Computed bulk modulus and volume per atom of crystals of space group P3m1

Collected below are the bulk modulus and volume per atom of 17 crystals of space group P3m1, obtained from PET-MAD-S 1.6 calculations carried out with UPET 0.3.1. Strictly speaking, the mean atomic mass is not an outcome of the calculations but a consequence of the composition given by the formula.

| crystal | bulk modulus (GPa) | volume per atom (Å³) | mean atomic mass (u) |
|---|---|---|---|
| SiPb3 | 37.76 | 35.714 | 162.4 |
| CdSnPbSe3 | 54.17 | 26.562 | 112.5 |
| AlGaTlSb3 | 45.51 | 31.798 | 111.1 |
| LuCdCuAs2 | 66.24 | 21.504 | 100.2 |
| Cd3TeSeS | 46.16 | 29.603 | 96.0 |
| In6AsP5 | 63.26 | 26.147 | 76.6 |
| Ga2InSbP2 | 59.25 | 24.592 | 73.0 |
| AlIn5As2P4 | 58.76 | 25.906 | 72.9 |
| Si4Ge5Sn3 | 62.41 | 24.835 | 69.3 |
| Al3Ga4InAs8 | 64.54 | 23.541 | 67.1 |
| CdCuS2 | 67.27 | 20.989 | 60.0 |
| WSiC2 | 238.09 | 11.414 | 59.0 |
| AlGa2As2N | 90.22 | 18.411 | 55.0 |
| Si4Ge2SnC | 84.32 | 19.726 | 48.5 |
| Al6SbAs3P2 | 68.59 | 23.128 | 47.5 |
| Ca2PCl | 39.35 | 28.591 | 36.6 |
| Si9Ge2C | 92.40 | 19.027 | 34.2 |

A larger volume per atom generally goes along with a lower bulk modulus in this table. Counter to this trend, the volume per atom of In6AsP5 (26.147 Å³) is larger than that of Ga2InSbP2 (24.592 Å³), and yet the bulk modulus of In6AsP5 (63.26 GPa) is higher than that of Ga2InSbP2 (59.25 GPa). The volume per atom ranges from 11.414 Å³ for WSiC2 to 35.714 Å³ for SiPb3.